Crystals that contain oxygen and their calculated birefringence and formation energy

For 9 crystals that contain oxygen, the table gives the birefringence and formation energy as obtained from PBEsol calculations carried out with the unnamed plane-wave code.

| crystal | birefringence, extraordinary less ordinary index | formation energy (eV/atom) |
|---|---|---|
| SnSiO4 (I-4) | 0.0184 | -2.082 |
| TiGeO4 (P6_3mc) | 0.0034 | -2.328 |
| SrO (rock salt) | 0.0000 | -2.810 |
| BaZr2PbO6 (Fm-3m) | 0.0000 | -2.932 |
| Sr2HfSiO6 (Fm-3m) | 0.0000 | -3.212 |
| BaGa2O4 (P6_322) | -0.0174 | -2.249 |
| Mg3ZnSiSnO8 (R3m) | -0.0350 | -2.334 |
| LuGaO3 (R-3c) | -0.0677 | -2.675 |
| LaInO3 (R-3c) | -0.1273 | -2.526 |

If the crystals are sorted by formation energy, their birefringence shows no clear pattern. The formation energy ranges from -3.212 eV/atom for Sr2HfSiO6 to -2.082 eV/atom for SnSiO4.